Listed: maximum atomic spin moments of 8 crystals that contain magnesium, computed with r2SCAN in the unnamed code. Mean atomic masses are taken from the formulas, not from the calculations.

| crystal | structure | max. spin moment of an atom (μB) | mean atomic mass (u) |
|---|---|---|---|
| MgCd2CoO4 | P3m1 | 2.44 | 47 |
| MgCoHg2O4 | Cm | 2.42 | 69 |
| MgCd2CoO4 | Cm | 2.39 | 47 |
| Mg3VO4 | Pm-3m | 2.15 | 23 |
| Mg2NiO3 | Immm | 1.64 | 26 |
| MgTi2O4 | spinel | 0.64 | 26 |
| MgCd3Cu2O6 | P31m | 0.63 | 49 |
| MgTiPt2 | P4/mmm | 0.55 | 116 |

MgCd2CoO4 (P3m1) has the largest maximum atomic spin moment in the table, at 2.44 μB. MgTiPt2 has the smallest, at 0.55 μB. In this table, the maximum atomic spin moment does not follow the mean atomic mass in any clear way.